# Table: maximum atomic spin moment and surface energy for films with (101) faces

We calculate maximum atomic spin moment and surface energy for 13 films with (101) faces with PBEsol, using VASP, and list them below.

| crystal | crystal structure | film | max. spin moment of an atom (μB) | surface energy (J/m²) |
|---|---|---|---|---|
| EuCo2As2(101) | I4/mmm | 7.4 Å | 6.52 | 1.2 |
| Co2B(101) | I4/mcm | 8.0 Å | 1.21 | 3.1 |
| LaMn2Si2(101) | I4/mmm | 7.4 Å | 2.66 | 1.9 |
| LaMn2Ge2(101) | I4/mmm | 3.8 Å | 3.08 | 1.7 |
| Fe2B(101) | I4/mcm | 4.8 Å | 2.39 | 3.1 |
| BaCr2As2(101) | I4/mmm | 7.6 Å | 3.20 | 1.1 |
| Gd2SeO2(101) | I4/mmm | 7.3 Å | 6.78 | 0.8 |
| FeBi2(101) | I4/mcm | 8.7 Å | 2.50 | 0.5 |
| FeSn2(101) | I4/mcm | 6.1 Å | 2.08 | 1.0 |
| FeNi(101) | P4/mmm | 12.1 Å | 2.74 | 2.5 |
| SrCo2As2(101) | I4/mmm | 11.1 Å | 0.00 | 1.1 |
| MnSn2(101) | I4/mcm | 4.1 Å | 2.89 | 0.9 |
| LaCo2As2(101) | I4/mmm | 11.2 Å | 0.75 | 1.2 |

No clear trend links maximum atomic spin moment to surface energy in this table.